# Density, effective hole mass, band gap and volume per atom of crystals that contain sulfur

Listed below are 14 crystals that contain sulfur together with their density, effective hole mass, band gap and volume per atom, each obtained from an r2SCAN calculation in VASP 6.6.1.

| crystal | density (g/cm³) | hole mass (mₑ) | band gap (eV) | volume per atom (Å³) |
|---|---|---|---|---|
| Li2S3 (Cmc2_1) | 1.94 | 1.34 | 1.826 | 18.890 |
| Na3SbSeS3 (R3m) | 3.18 | 0.93 | 2.133 | 23.857 |
| Mg4Te3S (Cm) | 3.48 | 0.56 | 2.454 | 30.570 |
| Mg5Te4S (R3m) | 3.52 | 0.54 | 2.467 | 31.299 |
| ScInS2 (R3m) | 4.09 | 0.32 | 0.527 | 22.753 |
| SrAgSCl (P4/nmm) | 4.73 | 0.98 | 1.666 | 23.069 |
| Hf2Ti2SeS7 (Cm) | 4.81 | 0.56 | 0.327 | 21.755 |
| Mg2Cd4Te5S (Cm) | 4.95 | 0.33 | 1.574 | 32.688 |
| Zn4TeSe2S (P1) | 5.16 | 0.32 | 1.350 | 23.288 |
| Zn2Cd2Se3S (Pm) | 5.21 | 0.35 | 1.437 | 24.890 |
| Ge3TeSeS (P3m1) | 5.25 | 0.37 | 0.580 | 24.087 |
| LaLuS3 (Pnma) | 5.59 | 0.53 | 2.660 | 24.381 |
| Cd3HgSe2S2 (Pmm2) | 5.77 | 0.24 | 0.716 | 27.319 |
| CuSiBiS (R3m) | 5.96 | 0.16 | 0.339 | 23.154 |

At 5.96 g/cm³, the density of CuSiBiS exceeds that of every other entry, and at 1.94 g/cm³, the density of Li2S3 is below all the rest. As a rule, though not without exceptions, the crystals with a higher density are those with a smaller effective hole mass. One departure from the trend involves LaLuS3 and ScInS2. The density is 5.59 g/cm³ for LaLuS3 and 4.09 g/cm³ for ScInS2, whereas the effective hole mass is 0.53 mₑ and 0.32 mₑ respectively, so the effective hole mass of LaLuS3 is larger despite its higher density. Likewise, SrAgSCl has a higher density than Mg4Te3S (4.73 g/cm³ and 3.48 g/cm³ respectively), whereas its effective hole mass, at 0.98 mₑ, is larger than that of Mg4Te3S, at 0.56 mₑ.